### Computed change in volume per atom and distance to the site's neighbours across point defects in crystals that contain phosphorus

For 8 point defects in crystals that contain phosphorus, the table gives change in volume per atom and distance to the site's neighbours. The values come from GAM calculations that I run in VASP 6.6.1.

| crystal | crystal structure | defect | change in volume (%) | mean distance to neighbours (Å) |
|---|---|---|---|---|
| ZnP2 | Pna2_1 | Sb-doped, cell of 24 atoms | 3.331 | 2.5359 |
| InP | rock salt | Sn-doped, cell of 54 atoms | 1.868 | 3.0859 |
| BP | wurtzite | Cl-doped, cell of 72 atoms | 1.130 | 2.2605 |
| Al4In4AsP7 | P2 | S-doped, cell of 32 atoms | 0.790 | 2.5762 |
| ZnCdSi2P4 | I-4 | Au-doped, cell of 40 atoms | −0.762 | 2.4555 |
| ZnSnP2 | I-42d | Ti-doped, cell of 40 atoms | −0.816 | 2.4010 |
| CdSnP2 | I-42d | Ge-doped, cell of 40 atoms | −1.214 | 2.3683 |
| Ga3InAs2P2 | R3m | N-doped, cell of 32 atoms | −2.408 | 2.2362 |

- Of all the crystals here, Sb-doped ZnP2 comes out with the largest change in volume per atom (3.331 %), while N-doped Ga3InAs2P2 has the smallest (−2.408 %).
- On the whole, the distance to the site's neighbours rises with the change in volume per atom: where the change in volume per atom is larger, the distance to the site's neighbours tends to be larger too.
- Compare Cl-doped BP with Au-doped ZnCdSi2P4. The change in volume per atom is 1.130 % for Cl-doped BP and −0.762 % for Au-doped ZnCdSi2P4. The distance to the site's neighbours is 2.2605 Å and 2.4555 Å. So Cl-doped BP has the larger change in volume per atom and yet the smaller distance to the site's neighbours.